This table brings together 14 crystals that contain silicon and their quasiparticle mass enhancement and maximum instantaneous d-shell moment. The numbers come from PBEsol+DMFT calculations run in w2dynamics 1.1.5 on the bands of Quantum ESPRESSO 7.5. For the geometry, we relied on structures that had already been relaxed with r2SCAN. DMFT describes the paramagnet at 600 K. The mean atomic mass is fixed by the formula, so it is not a calculated result like the rest.

```
crystal    structure  mass enhancement  max. instantaneous moment of a d shell (μB)  mean atomic mass (u)
TiTa3Si2        Fmm2             1.043                                         1.61                107.81
W2Mo4Si3          C2             1.075                                         1.76                 92.86
WMoSi2Ge2       Cmmm             1.033                                         1.69                 80.20
WMoSi2Ge2       Amm2             1.033                                         1.68                 80.20
NbW2Si6         Fmmm             1.030                                         1.69                 69.90
PdSi            Pnma             1.012                                         0.78                 67.25
TiTa2SiC4       P3m1             1.040                                         1.48                 60.74
TiWSi4          F222             1.059                                         1.64                 57.34
TiTaSi4         F222             1.046                                         1.63                 56.86
Ti2VWSi4        Pmm2             1.191                                         1.89                 55.36
NbSi2         I4/mmm             1.062                                         1.72                 49.69
Ti2SiGe       Pmc2_1             1.149                                         1.64                 49.11
FeSi2         P4/mmm             1.348                                         1.57                 37.34
TiSi2           Cmcm             1.099                                         1.63                 34.68
```

Knowing the quasiparticle mass enhancement of a crystal here tells you little about its maximum instantaneous d-shell moment. Of all the crystals in the table, Ti2VWSi4 has the largest maximum instantaneous d-shell moment at 1.89 μB, while PdSi has the smallest maximum instantaneous d-shell moment at 0.78 μB.